**Effective hole mass, effective electron mass and density, computed for crystals that contain potassium**

The table below lists effective hole mass, effective electron mass and density for 10 crystals that contain potassium, all calculated with PBE in the unnamed plane-wave code.

```
crystal             hole mass (mₑ)  electron mass (mₑ)  density (g/cm³)
KAgPdBr4 (Pmmm)                1.5                0.73              4.3
RbK2Mn2F7 (I4/mmm)             1.2                0.51              3.4
KLiNbSbO6 (R3)                 2.3                0.49              4.8
KSbSe2 (P2/c)                  1.4                0.39              3.8
K2Na2H4SeS3 (Cm)               1.0                0.36              1.9
KNaH2Se2 (Pm)                  0.8                0.32              2.5
K2ZnSiSe4 (I-4)                0.8                0.29              3.5
K2Na2GeSe4 (Fddd)              1.0                0.25              3.0
K2SnPbCl6 (P4/mmm)             0.2                0.24              2.9
KIn2AgS4 (I-4)                 2.3                0.18              3.7
```

Crystals with a higher density tend to have a larger effective hole mass as well. Compared with K2Na2H4SeS3, K2ZnSiSe4 has a higher density, 3.5 g/cm³ against 1.9 g/cm³. Even so, its effective hole mass of 0.8 mₑ is smaller than that of K2Na2H4SeS3, 1.0 mₑ. Split by whether they contain sodium, the crystals give mean densities of 2.5 g/cm³ for the 3 that do and 3.8 g/cm³ for the others. Between K2Na2H4SeS3, at 1.9 g/cm³, and KLiNbSbO6, at 4.8 g/cm³, lie all other densities of the table.